# Lattice parameter a, bulk modulus and Young's modulus: calculated values for crystals of space group P-42m that contain sulfur

The table lists the lattice parameter a, bulk modulus and Young's modulus of 6 crystals of space group P-42m that contain sulfur, calculated with PET-OMAD-S in UPET.

| crystal | a (Å) | bulk modulus (GPa) | Young's modulus (GPa) |
|---|---|---|---|
| LiVCu2S4 | 5.30 | 27.19 | 38 |
| TaNbCu6S8 | 5.43 | 42.40 | 63 |
| Li3PSe2S2 | 5.68 | 31.53 | 28 |
| Li2VCuS4 | 5.90 | 17.52 | 19 |
| Cd4TeSe2S | 6.12 | 50.00 | 40 |
| Na2CaYCuS4 | 6.15 | 51.17 | 41 |

Sorted by Young's modulus, the crystals fall roughly into the same order by bulk modulus. A higher Young's modulus usually comes with a higher bulk modulus. The tendency does not hold for LiVCu2S4 and Li3PSe2S2. The Young's modulus of LiVCu2S4, 38 GPa, is higher than that of Li3PSe2S2, 28 GPa, but its bulk modulus, 27.19 GPa, is lower than the 31.53 GPa of Li3PSe2S2. Averaged over the 3 crystals that contain lithium, the bulk modulus is 25.41 GPa, compared with 47.86 GPa for the rest. Of the crystals listed, Na2CaYCuS4 has the highest bulk modulus, 51.17 GPa, and Li2VCuS4 has the lowest, 17.52 GPa.